Each row is one of 6 crystals of space group P4_12_12, and the columns give the lattice parameter c, band gap and mean nearest-neighbour distance. The numbers are calculated, using PBE as implemented in the unnamed plane-wave code.

```
crystal	c (Å)	band gap (eV)	mean nearest-neighbour distance (Å)
CO2	5.64	6.636	1.3761
SiO2	7.09	5.521	1.6247
LiAlO2	6.30	4.630	1.8192
NaAlO2	7.08	3.604	1.9105
SnF2	8.58	3.309	2.1197
GeO2	7.30	3.253	1.7665
```

As a rough pattern, crystals with a larger mean nearest-neighbour distance tend to have a smaller band gap, though not every pair follows it. One pair that breaks the pattern is NaAlO2 and GeO2. The mean nearest-neighbour distance of NaAlO2 is 1.9105 Å and that of GeO2 is 1.7665 Å, yet the band gap of NaAlO2, 3.604 eV, is larger than the 3.253 eV of GeO2. The mean nearest-neighbour distance is largest for SnF2 (2.1197 Å) and smallest for CO2 (1.3761 Å).